## Electron affinity and ionisation energy across a set of films that contain germanium

The workflow computed electron affinity and ionisation energy for 20 films that contain germanium. It used LDA as the method and CP2K 2026.2 as the program. The results are collected in the following table. The structures used here come from a prior relaxation with PBEsol.

| crystal | crystal structure | film | electron affinity (eV) | ionisation energy (eV) |
|---|---|---|---|---|
| SiGe4(100) | C2/m | 5.7 Å, H-capped | 3.160 | 4.80 |
| Si4GeSn(010) | Imm2 | 4.0 Å, H-capped | 3.191 | 4.77 |
| SiGe(110) | zinc blende | 9.8 Å, H-capped | 3.257 | 4.35 |
| SiGeN2O(100) | P2_1 | 14.4 Å | 4.175 | 7.19 |
| Ge3SnTe2Se2(010) | Cm | 10.3 Å | 4.285 | 4.82 |
| Si3Ge2C(100) | I-4m2 | 3.6 Å | 4.287 | 4.42 |
| SiGe6C(11-20) | P3m1 | 9.5 Å | 4.384 | 4.40 |
| Ge5Te4S(010) | Cm | 6.1 Å | 4.435 | 4.93 |
| SiGe2C(11-20) | P3m1 | 8.8 Å | 4.438 | 4.50 |
| ZrGeTe4(110) | Cmc2_1 | 11.5 Å | 4.481 | 4.93 |
| PbGeO3(001) | C2/m | 20.1 Å | 4.504 | 5.60 |
| Si5Ge4C(11-20) | R3m | 3.8 Å | 4.513 | 5.12 |
| Si2GeC(11-20) | P3m1 | 6.9 Å | 4.537 | 4.66 |
| ZnGeN2(010) | P2_1/c | 9.6 Å | 4.553 | 6.16 |
| Ag2GeS3(100) | Cmc2_1 | 11.7 Å | 4.780 | 5.75 |
| Cu2GeSe3(010) | Cc | 17.6 Å | 4.847 | 4.89 |
| Ge3N4(0001) | P6_3/m | 6.2 Å | 5.257 | 6.46 |
| TiGe2O6(001) | C2 | 5.8 Å | 5.297 | 7.58 |
| SiGeO4(100) | Cmmm | 9.1 Å | 5.810 | 8.17 |
| GeO2(100) | Pbcn | 8.7 Å | 7.040 | 8.66 |

The ionisation energy and the electron affinity mostly rise together. Where the ionisation energy is higher, the electron affinity is usually larger too. Compare SiGeN2O(100) with Si2GeC(11-20). The ionisation energy is 7.19 eV for SiGeN2O(100) and 4.66 eV for Si2GeC(11-20), so it is higher for SiGeN2O(100). The electron affinity is 4.175 eV for SiGeN2O(100) and 4.537 eV for Si2GeC(11-20), which is smaller for SiGeN2O(100). SiGe4(100) and Cu2GeSe3(010) stand close together in ionisation energy, at 4.80 eV and 4.89 eV. In electron affinity they are clearly apart, at 3.160 eV and 4.847 eV.